This table covers 6 crystals of space group I-42m that contain sulfur. Their density and lattice parameter a were obtained from calculations with CHGNet 0.3.0 in the chgnet package. The mean atomic mass is not a calculated result but follows directly from the chemical formula.

```
crystal,density (g/cm³),a (Å),mean atomic mass (u)
CdCu2SnS4,4.65,5.65,60.8
ZnAg2SnS4,4.65,5.60,66.0
ZnCu2GeS4,4.29,5.32,49.2
Hf3TiS8,5.86,6.06,70.0
Cu2ZnSnS4,4.48,5.50,54.9
SrLi2SnS4,3.20,6.77,43.6
```

The lattice parameter a ranges from 5.32 Å for ZnCu2GeS4 to 6.77 Å for SrLi2SnS4. Knowing the density of one of these crystals gives little indication of its lattice parameter a. A mean lattice parameter a of 5.47 Å applies to the 3 crystals that contain zinc, while the rest average 6.16 Å.